Using PET-OMat-S+D3(BJ) in UPET, I worked out the formation energy and volume per atom for 9 crystals that contain sulfur, and these calculated values make up the table below. The mean atomic mass in the table is not a calculated result, as it follows directly from the chemical formula.

\begin{tabular}{lrrrr}
\hline
crystal & structure & formation energy (eV/atom) & volume per atom (Å³) & mean atomic mass (u) \\
\hline
CoAsS & P2\_13 & -0.58 & 13.971 & 55.3 \\
Mg6SeS5 & P-62m & -1.52 & 17.652 & 32.1 \\
Pt3SnS8 & P-3m1 & -0.50 & 18.640 & 80.0 \\
MgZnCd2S4 & P3m1 & -0.92 & 22.974 & 55.3 \\
Zn2HgSe2S & Imm2 & -0.52 & 23.647 & 86.9 \\
Ga4Se3S & Cm & -0.59 & 23.750 & 68.5 \\
Ga6Se5S & Cm & -0.58 & 23.969 & 70.4 \\
Sb2As2Te3S3 & Cm & -0.12 & 25.548 & 87.2 \\
Cd4Te2SeS & Pmm2 & -0.46 & 30.639 & 102.0 \\
\hline
\end{tabular}

- Broadly speaking, the volume per atom and the mean atomic mass rise together, though there are some exceptions.
- Ga4Se3S goes against this. Its volume per atom is larger than that of Pt3SnS8 (23.750 Å³ against 18.640 Å³), yet its mean atomic mass is lower (68.5 u against 80.0 u).
- Looking at the volume per atom, the two ends of the range are Cd4Te2SeS at 30.639 Å³ and CoAsS at 13.971 Å³.

Whether each of these crystals can be made is not something this type of calculation can show, and some of them exist only on paper.